Below are calculated values for 6 crystals that contain oxygen. The table gives the density and band gap, computed with PBEsol in VASP.

| crystal | density (g/cm³) | band gap (eV) |
|---|---|---|
| Li2MnFeO4 (P2) | 4.522 | 0.00 |
| ZrGeO4 (P2/c) | 5.116 | 3.38 |
| Sr2ZrTiO6 (P4/mcc) | 5.325 | 2.61 |
| ZrHfGe2O8 (Amm2) | 7.178 | 1.05 |
| Hf3SnO8 (Pmmm) | 10.148 | 1.98 |
| Zr3Hf4TiO4 (Cm) | 10.231 | 0.00 |

Here the density and the band gap seem unrelated. Neither tracks the other in a clear way.